**Calculated ionisation energy and band gap for films with (001) faces**

Each row holds one of 11 films with (001) faces, with its ionisation energy and band gap as calculated by RPBE in SIESTA 5.4.2. All structures use geometries that PBEsol relaxed beforehand.

```json
[
  {"crystal": "YNbO4(001)", "crystal structure": "P2/c", "film": "5.3 Å", "ionisation energy (eV)": 6.852, "band gap (eV)": 4.1},
  {"crystal": "HfO2(001)", "crystal structure": "rutile", "film": "9.6 Å", "ionisation energy (eV)": 5.616, "band gap (eV)": 4.1},
  {"crystal": "LiAlO2(001)", "crystal structure": "P4_12_12", "film": "7.8 Å", "ionisation energy (eV)": 6.194, "band gap (eV)": 3.9},
  {"crystal": "ZrO2(001)", "crystal structure": "P2_1/c", "film": "7.8 Å", "ionisation energy (eV)": 6.714, "band gap (eV)": 3.9},
  {"crystal": "ZrHfO4(001)", "crystal structure": "P2/c", "film": "7.9 Å", "ionisation energy (eV)": 5.471, "band gap (eV)": 3.4},
  {"crystal": "KBrO4(001)", "crystal structure": "I4_1/a", "film": "9.8 Å", "ionisation energy (eV)": 7.177, "band gap (eV)": 3.3},
  {"crystal": "Al4SiO8(001)", "crystal structure": "C2/m", "film": "14.8 Å", "ionisation energy (eV)": 6.430, "band gap (eV)": 2.7},
  {"crystal": "Mg4ZnO5(001)", "crystal structure": "Immm", "film": "22.4 Å", "ionisation energy (eV)": 4.115, "band gap (eV)": 2.1},
  {"crystal": "Si3Ge2(001)", "crystal structure": "C2/m", "film": "10.6 Å, H-capped", "ionisation energy (eV)": 4.768, "band gap (eV)": 1.3},
  {"crystal": "Ta3N5(001)", "crystal structure": "Cmcm", "film": "10.2 Å", "ionisation energy (eV)": 4.298, "band gap (eV)": 1.2},
  {"crystal": "GeSnO4(001)", "crystal structure": "P2_1/c", "film": "9.8 Å", "ionisation energy (eV)": 7.226, "band gap (eV)": 0.9}
]
```

The ionisation energy ranges from 4.115 eV for Mg4ZnO5(001) to 7.226 eV for GeSnO4(001). We see no clear link between the band gap and the ionisation energy across this table.